This table collects the net spin moment per atom, density and volume per atom of 10 crystals that contain chromium. The values come from PBEsol calculations carried out in VASP. Mean atomic mass is determined by the formula and was not calculated.

```
crystal	structure	net moment per atom (μB)	density (g/cm³)	volume per atom (Å³)	mean atomic mass (u)
Cr3Fe3Sn2	Amm2	0.869	8.636	13.483	70
CrRuAs2	Pmc2_1	0.578	8.496	14.801	76
TbLuCr4	F-43m	1.139	9.788	15.321	90
CrAsO4	Cmcm	0.500	4.774	11.067	32
CrCd2O4	I4/mmm	0.000	7.092	11.400	49
CrAgSe2	R3m	0.750	6.518	20.241	79
Cr2NiS4	spinel	0.600	4.445	15.524	42
MgVCrO4	Imma	0.143	4.424	10.254	27
Li2CrF6	P4_2/mnm	0.222	3.239	10.248	20
ZnCrSi	C2	0.254	6.433	12.517	48
```

Of all entries, TbLuCr4 has the highest density, at 9.788 g/cm³. Li2CrF6 has the lowest, at 3.239 g/cm³. The density and the mean atomic mass broadly increase together across the table. An exception is Cr3Fe3Sn2. With a higher density than CrAgSe2 (8.636 g/cm³ and 6.518 g/cm³), it has the lower mean atomic mass (70 u and 79 u). With a volume per atom of 20.241 Å³ against 13.483 Å³ for Cr3Fe3Sn2, CrAgSe2 is the less dense of the two. Its heavier atoms do not offset this. Density is the ratio of mean atomic mass to volume per atom. The density hardly separates CrAgSe2 (6.518 g/cm³) from ZnCrSi (6.433 g/cm³). Their mean atomic masses, 79 u and 48 u, differ distinctly.